## Comparing formation energy, net spin moment per atom and volume per atom across crystals that contain fluorine

The table gives calculated formation energy, net spin moment per atom and volume per atom for 8 crystals that contain fluorine. The calculations were done in VASP 6.6.1 at the PBE+U level. We did not need any calculation for the mean atomic mass, because it comes straight from the formula.

```
crystal     structure  formation energy (eV/atom)  net moment per atom (μB)  mean atomic mass (u)  volume per atom (Å³)
CrNiAgF6         C2/c                      -2.359                      0.00                    37                  15.4
Fe3PO4F3           R3                      -2.274                      0.00                    29                  17.5
NaMn4F13          I-4                      -2.685                      0.89                    27                  12.0
CsTlFeF6         Imma                      -2.543                      0.00                    56                  19.3
Co2PdF6          Cmce                      -1.978                      0.00                    38                  12.5
Rb2VCu3F10       C2/m                      -2.460                      0.25                    38                  15.6
CsRbCoF4         Pnma                      -2.711                      0.43                    50                  21.8
Na2MgCrF7        Imma                      -3.300                      0.27                    23                  12.9
```

Crystals with a larger net spin moment per atom mostly have a lower formation energy. This does not hold for NaMn4F13 and Na2MgCrF7, though: the net spin moment per atom of NaMn4F13 is larger (0.89 μB compared with 0.27 μB), yet its formation energy is higher than that of Na2MgCrF7 (-2.685 eV/atom compared with -3.300 eV/atom).